## Aluminium-doped crystals: distance to the site's neighbours and substitution energy

The following table gives the distance to the site's neighbours and substitution energy for 11 aluminium-doped crystals. Every entry is the result of a MACE-MPA-0+D3(BJ) calculation performed with MACE 0.3.16.

| crystal | crystal structure | defect | mean distance to neighbours (Å) | substitution energy (eV) |
|---|---|---|---|---|
| MnBi2Te4 | – | Al-doped, sheet, cell of 28 atoms | 2.8804 | -0.365 |
| CdTe | P3_121 | Al-doped, cell of 24 atoms | 2.6934 | 0.229 |
| GaIn3TeSe3 | P3m1 | Al-doped, cell of 32 atoms | 2.5473 | -0.146 |
| ZnSnBr6 | – | Al-doped, sheet, cell of 32 atoms | 2.5388 | -0.848 |
| GaIn3Se2S2 | P3m1 | Al-doped, −3% biaxial strain in the (0001) plane, cell of 32 atoms | 2.4934 | -0.204 |
| Ti2Sn2SeS7 | P3m1 | Al-doped, cell of 36 atoms | 2.4296 | -1.072 |
| Si5SnC6 | Cm | Al-doped, cell of 24 atoms | 2.0117 | 0.499 |
| SiC | R3m | Al-doped, −1% biaxial strain in the (111) plane, cell of 32 atoms | 1.9723 | 0.757 |
| C | Ia-3 | Al-doped, cell of 32 atoms | 1.8745 | 3.016 |
| ZnF2 | rutile | Al-doped, cell of 24 atoms | 1.8601 | -3.491 |
| Ba2ZnGe2O7 | P-42_1m | Al-doped, cell of 24 atoms | 1.7783 | -1.518 |

I can see no clear relation between substitution energy and distance to the site's neighbours in this table.

For the defect energies, I take the pure elements as the source and sink of atoms and consider only neutral defects.